# Calculated formation energy and volume per atom of crystals of space group Fm-3m

For each of 14 crystals of space group Fm-3m the table gives formation energy and volume per atom from SevenNet-0 calculations run in SevenNet.

| crystal | formation energy (eV/atom) | volume per atom (Å³) |
|---|---|---|
| Cs3ScI6 | −1.5625 | 55.2 |
| Rb3ScI6 | −1.5060 | 52.2 |
| K3ScI6 | −1.4684 | 48.5 |
| K3Bi | −0.3480 | 41.8 |
| Cs2AgSbCl6 | −1.3773 | 32.0 |
| Rb2GeF6 | −2.7403 | 18.6 |
| In6IrSn2O8 | −1.2777 | 16.7 |
| Na3InF6 | −2.5610 | 15.7 |
| Ba2CaIrO6 | −2.1625 | 15.2 |
| FeMo3 | 0.1387 | 15.0 |
| Ba2ScTaO6 | −3.2383 | 14.4 |
| Ca2ZrRuO6 | −2.4072 | 13.2 |
| TaAlSn2O6 | −2.1407 | 12.2 |
| CrNi3 | 0.0363 | 11.2 |

The table shows no clear relation between formation energy and volume per atom. The 3 crystals that contain iodine have a mean volume per atom of 52.0 Å³, the others one of 18.7 Å³. The volume per atom ranges from 11.2 Å³ for CrNi3 to 55.2 Å³ for Cs3ScI6. In the series K3ScI6 48.5 Å³, Rb3ScI6 52.2 Å³, Cs3ScI6 55.2 Å³, where one element moves down its group, the volume per atom rises at each step.